Sheets that contain chlorine: mean nearest-neighbour distance, energy above the bulk and layer spacing

The table below gives calculated values of the mean nearest-neighbour distance, energy above the bulk and layer spacing for 14 sheets that contain chlorine. All calculations used MACE-MPA-0+D3(BJ) as implemented in MACE.

```
crystal         form  mean nearest-neighbour distance (Å)  energy above the bulk (J/m²)  layer spacing (Å)
HfTiN2Cl2   2 layers                                 2.18                         0.296               8.06
PdPtCl4     2 layers                                 2.32                         0.535               4.93
YCl3        2 layers                                 2.65                         0.148               6.10
Re3S4Cl     2 layers                                 2.38                         0.546               7.87
LiBiBr2Cl2  5 layers                                 2.67                         0.209               4.95
SbAsI3Cl3   2 layers                                 2.58                         0.163               6.32
CuCl2       4 layers                                 2.28                         0.195               5.75
BiClO       2 layers                                 2.57                         0.374               7.26
ZnCd3Cl8    2 layers                                 2.58                         0.212               5.83
ZrTiN2Cl2   3 layers                                 2.21                         0.305               8.08
MgCl2       4 layers                                 2.51                         0.205               5.84
TiZnCl2O2   2 layers                                 2.10                         0.189               8.32
TiNiCl6     2 layers                                 2.36                         0.162               5.74
NiICl       3 layers                                 2.53                         0.310               6.27
```

The energy above the bulk ranges from 0.148 J/m² for YCl3 to 0.546 J/m² for Re3S4Cl. In the present data, mean nearest-neighbour distance and energy above the bulk vary largely independently of each other. Similar mean nearest-neighbour distances do not guarantee similar energies above the bulk: Re3S4Cl and TiNiCl6 have mean nearest-neighbour distances of 2.38 Å and 2.36 Å but energies above the bulk of 0.546 J/m² and 0.162 J/m².